The table lists the density and volume per atom of 12 crystals of three elements, calculated with PBEsol+D3(BJ) in Quantum ESPRESSO.

| crystal | density (g/cm³) | volume per atom (Å³) |
|---|---|---|
| SiC2N4 (Pn-3m) | 1.2 | 21.11 |
| AlBP2 (P3m1) | 2.7 | 15.37 |
| BPO4 (I-4) | 2.8 | 10.36 |
| Al2AsP (P3m1) | 3.1 | 21.08 |
| Mg3ZnS4 (Pm-3m) | 3.4 | 16.37 |
| Al4As3P (Pmm2) | 3.5 | 21.68 |
| KSbF6 (P4_2/mcm) | 3.5 | 16.30 |
| CdZnS2 (P-4m2) | 4.8 | 21.14 |
| GaAlN2 (P-4m2) | 4.8 | 10.75 |
| AuSi2P3 (Imm2) | 5.2 | 18.41 |
| Zn4Se3S (P-43m) | 5.3 | 20.83 |
| BeAuSb (P6_3mc) | 9.7 | 18.65 |

No clear relation between the volume per atom and the density is apparent in the table. In terms of atomic quantities, density is the quotient of mean atomic mass and volume per atom. When these are expressed in u and Å³, the result multiplied by 1.6605 is the density in g/cm³. Although their volume per atom is almost equal, 21.11 Å³ for SiC2N4 and 20.83 Å³ for Zn4Se3S, the two differ clearly in density: 1.2 g/cm³ against 5.3 g/cm³.